The table lists electron affinity, in-plane Young's modulus, minimum direct gap and ionisation energy for 9 single layers that contain tellurium, calculated with PBEsol in GPAW 26.7.0.

```
crystal	electron affinity (eV)	in-plane Young's modulus (N/m)	minimum direct gap (eV)	ionisation energy (eV)
ZrTe2	5.27	39.5	0.5	5.52
Bi2TeSe2	4.82	55.3	1.2	5.90
BaBi2Te4	4.61	56.6	1.3	5.71
BaSb2Te4	4.56	60.5	1.2	5.35
SrBi2Te4	4.46	63.5	1.3	5.61
PbSb2Te4	4.34	76.5	1.0	5.06
ScSnSbTe4	4.26	74.2	0.5	5.11
ZnTe	4.21	19.4	0.9	5.09
PbPTe3	4.06	16.4	1.1	5.06
```

PbSb2Te4 has the highest in-plane Young's modulus (76.5 N/m), PbPTe3 the lowest in-plane Young's modulus (16.4 N/m). Here the in-plane Young's modulus says little about the minimum direct gap. For the 3 crystals that contain antimony, the in-plane Young's modulus averages 70.4 N/m. The remaining crystals average 41.8 N/m.